Here we collect the ionisation energy, mean nearest-neighbour distance and band gap of 19 sheets that contain sulfur. Every value was calculated with PBE, using GPAW 26.7.0.

```json
[
  {"crystal": "Y2Ge2S5", "ionisation energy (eV)": 6.704, "mean nearest-neighbour distance (Å)": 2.6905, "band gap (eV)": 1.08},
  {"crystal": "ZrSn2SeS5", "ionisation energy (eV)": 6.550, "mean nearest-neighbour distance (Å)": 2.5526, "band gap (eV)": 0.78},
  {"crystal": "TiSn3SeS7", "ionisation energy (eV)": 6.469, "mean nearest-neighbour distance (Å)": 2.5110, "band gap (eV)": 0.53},
  {"crystal": "Sc2Se2S", "ionisation energy (eV)": 6.364, "mean nearest-neighbour distance (Å)": 2.6336, "band gap (eV)": 1.32},
  {"crystal": "Hf2SnSeS5", "ionisation energy (eV)": 6.303, "mean nearest-neighbour distance (Å)": 2.5626, "band gap (eV)": 0.79},
  {"crystal": "ZrHf3SeS7", "ionisation energy (eV)": 6.194, "mean nearest-neighbour distance (Å)": 2.5656, "band gap (eV)": 1.05},
  {"crystal": "Ga3SeS2", "ionisation energy (eV)": 5.949, "mean nearest-neighbour distance (Å)": 2.3931, "band gap (eV)": 2.12},
  {"crystal": "SiGeSn2Se6S2", "ionisation energy (eV)": 5.936, "mean nearest-neighbour distance (Å)": 2.5134, "band gap (eV)": 0.39},
  {"crystal": "As4SeS5", "ionisation energy (eV)": 5.907, "mean nearest-neighbour distance (Å)": 2.3014, "band gap (eV)": 2.15},
  {"crystal": "Zr2Hf2Se5S3", "ionisation energy (eV)": 5.797, "mean nearest-neighbour distance (Å)": 2.6087, "band gap (eV)": 0.67},
  {"crystal": "CrPS4", "ionisation energy (eV)": 5.765, "mean nearest-neighbour distance (Å)": 2.1206, "band gap (eV)": 0.80},
  {"crystal": "Y2Te2S", "ionisation energy (eV)": 5.696, "mean nearest-neighbour distance (Å)": 2.9589, "band gap (eV)": 0.73},
  {"crystal": "MnBi2S4", "ionisation energy (eV)": 5.595, "mean nearest-neighbour distance (Å)": 2.6848, "band gap (eV)": 0.82},
  {"crystal": "As4Se5S", "ionisation energy (eV)": 5.552, "mean nearest-neighbour distance (Å)": 2.3890, "band gap (eV)": 1.81},
  {"crystal": "Zr4TeSe3S4", "ionisation energy (eV)": 5.479, "mean nearest-neighbour distance (Å)": 2.6245, "band gap (eV)": 0.41},
  {"crystal": "Al2Ge2S5", "ionisation energy (eV)": 5.442, "mean nearest-neighbour distance (Å)": 2.5248, "band gap (eV)": 0.15},
  {"crystal": "S3Br", "ionisation energy (eV)": 5.296, "mean nearest-neighbour distance (Å)": 2.0798, "band gap (eV)": 0.22},
  {"crystal": "GePbS2", "ionisation energy (eV)": 4.492, "mean nearest-neighbour distance (Å)": 2.5221, "band gap (eV)": 1.41},
  {"crystal": "Pb4S3O", "ionisation energy (eV)": 3.870, "mean nearest-neighbour distance (Å)": 2.6071, "band gap (eV)": 0.89}
]
```

For these crystals, the ionisation energy and the mean nearest-neighbour distance appear to vary independently of each other.